Single layers that contain oxygen: electron affinity and ionisation energy

Let us work through a set of 7 single layers that contain oxygen. Their electron affinity and ionisation energy were calculated with GPAW at the LDA level and are listed below. All crystal structures were first relaxed with r2SCAN, and the calculations were then done on those structures.

```json
[
  {"crystal": "CdMoSO6", "electron affinity (eV)": 6.2, "ionisation energy (eV)": 8.92},
  {"crystal": "CdMoTeO6", "electron affinity (eV)": 5.1, "ionisation energy (eV)": 8.33},
  {"crystal": "Sb2S2O", "electron affinity (eV)": 3.7, "ionisation energy (eV)": 5.59},
  {"crystal": "SbAsO4", "electron affinity (eV)": 3.2, "ionisation energy (eV)": 6.99},
  {"crystal": "SnO", "electron affinity (eV)": 2.8, "ionisation energy (eV)": 5.70},
  {"crystal": "Ge3Sb2O9", "electron affinity (eV)": 2.5, "ionisation energy (eV)": 6.62},
  {"crystal": "PbO", "electron affinity (eV)": 2.4, "ionisation energy (eV)": 4.96}
]
```

There is a clear tendency here: where the electron affinity is larger, the ionisation energy is usually higher too. An exception appears with Sb2S2O and Ge3Sb2O9. Although Sb2S2O has the larger electron affinity (3.7 eV against 2.5 eV), its ionisation energy of 5.59 eV is lower than the 6.62 eV of Ge3Sb2O9. Reading down the electron affinity column, CdMoSO6 has the largest value at 6.2 eV, and PbO has the smallest at 2.4 eV.